Debye temperature, shear modulus and formation energy of crystals of space group Fmm2 from calculation

For 10 crystals of space group Fmm2, the following table gives the Debye temperature, shear modulus and formation energy. These values come from calculations with MACE-MPA-0, carried out in MACE.

| crystal | elastic Debye temperature (K) | shear modulus (GPa) | formation energy (eV/atom) |
|---|---|---|---|
| TaNb7N8 | 665.21 | 176.09 | -1.0871 |
| Mo3Si4Ge2 | 641.29 | 158.41 | -0.3693 |
| W5Si7Ge3 | 553.47 | 172.61 | -0.2198 |
| Ta2V2CN3 | 511.01 | 116.85 | -0.7524 |
| MnFeCo | 415.63 | 66.97 | 0.0239 |
| Ti2AlNiCu12 | 355.05 | 47.45 | -0.0599 |
| MnFePt | 329.98 | 70.08 | -0.1051 |
| SiSnS4 | 204.78 | 9.41 | -0.4294 |
| Ga2Ag2TeSe3 | 174.42 | 13.49 | -0.3983 |
| SiSnSe4 | 156.56 | 8.88 | -0.3242 |

Knowing the formation energy of a crystal in this table tells us little about its Debye temperature, since the two are not related in any evident way. Of all the crystals in the table, MnFeCo has the highest formation energy, at 0.0239 eV/atom, whereas TaNb7N8 has the lowest formation energy, at -1.0871 eV/atom.